## Calculated maximum atomic spin moments of crystals that contain tantalum

We calculated the maximum atomic spin moments of 8 crystals that contain tantalum with WC in GPAW. The results are collected in the table below. Before these calculations, the structures had been relaxed with PBEsol, which is a different method. The mean atomic mass in the table is not a result of the calculations. It follows directly from the chemical formula.

```
crystal	structure	max. spin moment of an atom (μB)	mean atomic mass (u)
Ta7Fe6	R-3m	1.18	123.21
TaNbMn4	F-43m	0.36	82.27
Ta2CrC3	P-3m1	1.62	74.99
TaVP2	P4/mmm	0.95	73.46
TaVN2	P4/mmm	0.69	64.98
Ta2Co12P7	P-6	0.45	61.23
ZrTi2TaO8	Cmm2	0.34	41.32
Ti2TaVO8	Pmm2	1.28	37.97
```

The largest maximum atomic spin moment in the table belongs to Ta2CrC3 (1.62 μB), and the smallest to ZrTi2TaO8 (0.34 μB). Knowing the mean atomic mass of a crystal in this table does not tell us much about its maximum atomic spin moment.